Crystals that contain sulfur: band gap and mean nearest-neighbour distance

We calculated the band gap and mean nearest-neighbour distance of 12 crystals that contain sulfur. The method was AM05, and the program was VASP.

| crystal | band gap (eV) | mean nearest-neighbour distance (Å) |
|---|---|---|
| BeS (zinc blende) | 3.00 | 2.0998 |
| Mg2SeS (P-4m2) | 2.81 | 2.4946 |
| BaS2 (C2/c) | 1.57 | 2.4465 |
| Zn2GaCuS4 (I-42m) | 1.36 | 2.2949 |
| GaCuS2 (I-42d) | 0.90 | 2.2806 |
| GeS (R3m) | 0.30 | 2.5440 |
| Pb2SeS (P4/mmm) | 0.18 | 3.0132 |
| NaBiS2 (P4/mmm) | 0.00 | 2.7555 |
| Hg2SeS (P-4m2) | 0.00 | 2.5938 |
| Cd2SeS (P4/mmm) | 0.00 | 2.7665 |
| Cd2SeS (R-3m) | 0.00 | 2.7497 |
| YS (rock salt) | 0.00 | 2.7304 |

Mean nearest-neighbour distance and band gap tend to move in opposite directions. Where the mean nearest-neighbour distance is larger, the band gap is usually smaller. An example against the trend is Mg2SeS. Its mean nearest-neighbour distance of 2.4946 Å exceeds the 2.2806 Å of GaCuS2. Its band gap of 2.81 eV is nonetheless larger than that of GaCuS2, which is 0.90 eV.